Crystals of space group P2/m: minimum optical phonon frequency, volume per atom and maximum zone-centre phonon frequency without LO shift

Calculations with PET-OMat-S in UPET 0.3.1 provided the minimum optical phonon frequency, volume per atom and maximum zone-centre phonon frequency without LO shift of 10 crystals of space group P2/m, which are summarized in the table below.

| crystal | min. optical phonon at Γ (cm⁻¹) | volume per atom (Å³) | max. phonon at Γ, no LO shift (cm⁻¹) |
|---|---|---|---|
| VMnB8 | 218.6 | 7.49 | 901 |
| Ni4HCl | 52.4 | 12.11 | 839 |
| HfV3O8 | 103.2 | 10.93 | 783 |
| MnFe7 | 106.0 | 11.27 | 314 |
| CoNiRu2 | −151.6 | 12.80 | 269 |
| FeCoNiPt | 91.3 | 12.47 | 265 |
| TaMo7 | 99.9 | 16.06 | 250 |
| CoRh | 102.3 | 12.62 | 232 |
| TaW7 | 95.0 | 16.38 | 213 |
| Fe3Ag4Pd3Pt2 | 58.6 | 15.52 | 204 |

There is a general tendency for the maximum zone-centre phonon frequency without LO shift to be lower in crystals whose volume per atom is larger. Not every pair follows the rule. For Ni4HCl the volume per atom is 12.11 Å³ and for HfV3O8 it is 10.93 Å³, yet the maximum zone-centre phonon frequency without LO shift of Ni4HCl (839 cm⁻¹) is higher than that of HfV3O8 (783 cm⁻¹). Among these crystals, TaW7 has the largest volume per atom (16.38 Å³), while VMnB8 has the smallest (7.49 Å³). A few frequencies in this table may be negative. These are imaginary frequencies, and their presence means the structure would not remain stable in the form shown.